For 16 crystals that contain nitrogen, the density, volume per atom and minimum direct gap were calculated with BEEF-vdW using VASP 6.6.1, and the results are collected in the table below. The column for mean atomic mass follows from each formula alone and is independent of the calculations.

| crystal | structure | density (g/cm³) | volume per atom (Å³) | minimum direct gap (eV) | mean atomic mass (u) |
|---|---|---|---|---|---|
| MgSn3C4N8 | R-3m | 3.643 | 15.398 | 2.13 | 33.8 |
| ZrPbN2 | R-3m | 8.917 | 15.197 | 1.12 | 81.6 |
| La2TaN3O | Immm | 8.110 | 15.116 | 0.46 | 73.8 |
| SrZrN2 | R-3m | 5.792 | 14.827 | 0.87 | 51.7 |
| YN | rock salt | 5.764 | 14.823 | 0.70 | 51.5 |
| Ge2N2O | Cmc2_1 | 4.420 | 14.223 | 2.76 | 37.9 |
| Lu2TaN3O | Immm | 10.301 | 13.562 | 0.37 | 84.1 |
| CaZrN2 | R-3m | 4.903 | 13.489 | 1.20 | 39.8 |
| Hf2GeN4 | I-42d | 8.887 | 12.963 | 1.84 | 69.4 |
| Sc2TaN3O | Immm | 6.027 | 12.943 | 0.29 | 47.0 |
| Ga4CN2O | I-42m | 5.646 | 12.313 | 1.51 | 41.9 |
| Al3InN4 | Amm2 | 4.371 | 11.958 | 1.91 | 31.5 |
| GaN | wurtzite | 5.852 | 11.880 | 1.72 | 41.9 |
| Mg2ZnC3N6 | C2/m | 2.888 | 11.215 | 3.21 | 19.5 |
| Al4CN2O | I-42m | 3.076 | 11.062 | 2.71 | 20.5 |
| ZnBeGe2N4 | I-4 | 5.385 | 10.627 | 2.30 | 34.5 |

In terms of minimum direct gap, Mg2ZnC3N6 (3.21 eV) and Sc2TaN3O (0.29 eV) mark the two ends of the range. Taken as a whole, the table suggests that a smaller minimum direct gap usually accompanies a higher mean atomic mass.

An exception is ZrPbN2 compared with Sc2TaN3O: although the mean atomic mass of ZrPbN2 is higher (81.6 u against 47.0 u), its minimum direct gap is larger (1.12 eV against 0.29 eV). Splitting the table, the 3 entries that contain tantalum average 0.37 eV in minimum direct gap, compared with 1.84 eV for the others.